The table lists the surface energy and mean nearest-neighbour distance of 14 films with (11-20) faces, calculated with EAM in LAMMPS.

| crystal | crystal structure | film | surface energy (J/m²) | mean nearest-neighbour distance (Å) |
|---|---|---|---|---|
| Ru(11-20) | hcp | 4.1 Å | 3.1 | 2.633 |
| FeCo(11-20) | R-3m | 7.4 Å | 2.0 | 2.462 |
| CoCu(11-20) | R-3m | 4.9 Å | 2.0 | 2.468 |
| TiCu(11-20) | WC type | 6.8 Å | 1.7 | 2.659 |
| Cu3Au(11-20) | R-3m | 6.7 Å | 1.6 | 2.520 |
| AlNiCu(11-20) | P3m1 | 5.4 Å | 1.5 | 2.503 |
| AlCu(11-20) | WC type | 6.9 Å | 1.4 | 2.542 |
| CoAg(11-20) | WC type | 4.0 Å | 1.4 | 2.541 |
| ZrTi2(11-20) | P-6m2 | 7.0 Å | 1.3 | 2.838 |
| TiAl(11-20) | WC type | 7.2 Å | 1.3 | 2.756 |
| AgAu(11-20) | WC type | 7.2 Å | 1.1 | 2.747 |
| Ag(11-20) | P6_3/mmc | 8.6 Å | 1.1 | 2.811 |
| Al(11-20) | hcp | 4.3 Å | 1.0 | 2.817 |
| Mg(11-20) | R-3m | 9.6 Å | 0.4 | 3.124 |

In general, the surface energy is lower where the mean nearest-neighbour distance is larger. The tendency does not hold for Ru(11-20) and AlNiCu(11-20). Although Ru(11-20) has a larger mean nearest-neighbour distance, 2.633 Å against 2.503 Å, its surface energy of 3.1 J/m² is higher than the 1.5 J/m² of AlNiCu(11-20).